# The mean nearest-neighbour distance and density of crystals of space group P4/mmm

The table below lists the mean nearest-neighbour distance and density of 7 crystals of space group P4/mmm. All values were calculated with rSCAN in VASP 6.6.1.

| crystal | mean nearest-neighbour distance (Å) | density (g/cm³) |
|---|---|---|
| TiGaN2 | 2.1008 | 6.267 |
| NbO2F | 1.9535 | 3.952 |
| LaLuN2 | 2.5194 | 8.856 |
| YAlN2 | 2.2792 | 4.968 |
| YInN2 | 2.3928 | 7.009 |
| Sr2VNiO6 | 2.0270 | 5.728 |
| YGaN2 | 2.3095 | 6.167 |

The density broadly follows the mean nearest-neighbour distance. One exception is YAlN2. Its mean nearest-neighbour distance of 2.2792 Å exceeds the 2.1008 Å of TiGaN2, but its density (4.968 g/cm³) is lower than that of TiGaN2 (6.267 g/cm³).